This table gives calculated values of formation energy and Young's modulus for 11 crystals that contain tin. The calculations were done with SevenNet-0+D3(BJ) in SevenNet 0.13.0.

```
crystal               formation energy (eV/atom)  Young's modulus (GPa)
BaSrTiSnO6 (F-43m)                        -2.802                  234.9
SiSn3O8 (P2)                              -1.957                  226.8
NaSn2BiO6 (P4/mmm)                        -1.568                  197.3
Ba2Sr4SnPbO2 (P-4m2)                      -1.565                   53.7
HfSn3SeS7 (P3m1)                          -0.807                   46.8
Si2GeSnO8 (C2)                            -2.188                   44.1
Sn3Se4S2 (P-1)                            -0.457                   37.1
SnSiO4 (C222_1)                           -2.118                   34.1
PtSnSe2S2 (C2/m)                          -0.392                   33.2
ZrHf2SnS8 (I-42m)                         -1.297                   32.4
GeSn2Se6 (P-31m)                          -0.364                   27.3
```

Of the crystals in the table, BaSrTiSnO6 has the highest Young's modulus, at 234.9 GPa, and GeSn2Se6 has the lowest, at 27.3 GPa. The formation energy and the Young's modulus tend to move in opposite directions in this table, although not without exception. Compare NaSn2BiO6 with Si2GeSnO8. Although NaSn2BiO6 has the higher formation energy of the two (-1.568 eV/atom and -2.188 eV/atom), its Young's modulus of 197.3 GPa is higher than the 44.1 GPa of Si2GeSnO8. The formation energy of NaSn2BiO6 is -1.568 eV/atom, very close to the -1.565 eV/atom of Ba2Sr4SnPbO2. Their Young's modulus, on the other hand, is quite different, at 197.3 GPa and 53.7 GPa.